The table holds calculated mean nearest-neighbour distance and band gap of 12 crystals of space group P-4. Method: PBEsol. Program: VASP 6.6.1. The mean atomic mass comes from the formula, not from the calculations.

```
crystal,mean nearest-neighbour distance (Å),band gap (eV),mean atomic mass (u)
TaNb2BiO10,1.8879,0.52,52.6
Ta3VO10,1.8007,2.06,53.8
Na3LiGa4S8,2.3752,2.72,38.2
Mg5Cd3S8,2.4582,2.36,44.7
TlCuSeS,2.3878,0.00,94.7
Sc2CuAgCl8,2.3298,2.19,45.4
Ti3SnS8,2.2733,1.33,43.2
ZnCu2SnSe2S2,2.3401,0.00,66.7
LaSc2Al2Bi3O12,2.0206,1.89,55.1
SrCa3Hf2Sn2O12,2.1328,4.16,49.7
InCuSeS,2.3714,0.00,72.3
GaAgSeS,2.3899,0.63,72.2
```

4 crystals contain selenium. Their mean band gap is 0.16 eV. For the others it is 2.15 eV. Crystals with a larger band gap mostly have a lower mean atomic mass. SrCa3Hf2Sn2O12 and Ti3SnS8 break the trend. The band gap is larger for SrCa3Hf2Sn2O12 (4.16 eV) than for Ti3SnS8 (1.33 eV). The mean atomic mass is higher for SrCa3Hf2Sn2O12 (49.7 u) than for Ti3SnS8 (43.2 u).